Using the unnamed code at the PBE+D3(BJ) level, we obtain the ionisation energy, mean nearest-neighbour distance and electron affinity for 7 sheets that contain tellurium. The table below summarizes them.

| crystal | form | ionisation energy (eV) | mean nearest-neighbour distance (Å) | electron affinity (eV) |
|---|---|---|---|---|
| Sb2Te2Se | 3 layers | 4.6 | 2.983 | 4.383 |
| Bi2Sb2Te3Se3 | single layer | 5.3 | 2.900 | 4.530 |
| Bi2TeSe2 | 3 layers | 5.5 | 2.946 | 4.808 |
| Sb2Te3 | 3 layers | 4.6 | 3.029 | 4.292 |
| MoTeSe | 2 layers | 4.1 | 2.605 | 3.514 |
| Cr2SiGeTe6 | 3 layers | 4.9 | 2.554 | 4.578 |
| BiSbTeSe2 | single layer | 5.6 | 2.932 | 4.668 |

The table shows a general tendency for the ionisation energy to rise as the electron affinity rises. Compare Bi2TeSe2 with BiSbTeSe2. The electron affinity of Bi2TeSe2 is larger (4.808 eV against 4.668 eV), while its ionisation energy is lower (5.5 eV against 5.6 eV). The mean ionisation energy is 5.5 eV among the 3 crystals that contain bismuth and 4.5 eV among the others.